The table below lists the density and Poisson's ratio of 11 crystals that contain ruthenium, which we calculate with MACE-MPA-0 in MACE.

```json
[
  {"crystal": "FeRu7", "structure": "Fm-3m", "density (g/cm³)": 11.53, "Poisson's ratio": 0.24},
  {"crystal": "AgRu3", "structure": "P4/mmm", "density (g/cm³)": 11.52, "Poisson's ratio": 0.29},
  {"crystal": "NbAlRu2", "structure": "P4/mmm", "density (g/cm³)": 8.94, "Poisson's ratio": 0.30},
  {"crystal": "Ti4NiRu5", "structure": "P4/mmm", "density (g/cm³)": 8.83, "Poisson's ratio": 0.32},
  {"crystal": "RuSnPb2O6", "structure": "C2/m", "density (g/cm³)": 9.05, "Poisson's ratio": 0.34},
  {"crystal": "Al3NiCuRu", "structure": "P3m1", "density (g/cm³)": 6.51, "Poisson's ratio": 0.34},
  {"crystal": "IrRu3O8", "structure": "Immm", "density (g/cm³)": 7.85, "Poisson's ratio": 0.35},
  {"crystal": "Pd3PtRu2Si3", "structure": "Amm2", "density (g/cm³)": 10.41, "Poisson's ratio": 0.36},
  {"crystal": "MgRu2", "structure": "cubic Laves", "density (g/cm³)": 7.81, "Poisson's ratio": 0.37},
  {"crystal": "MnNiRuGe", "structure": "F-43m", "density (g/cm³)": 9.09, "Poisson's ratio": 0.40},
  {"crystal": "RuMo3", "structure": "Fm-3m", "density (g/cm³)": 10.63, "Poisson's ratio": 0.42}
]
```

For Poisson's ratio, the values run between 0.24 for FeRu7 and 0.42 for RuMo3. Sorting by Poisson's ratio does not bring the density values into any clear order.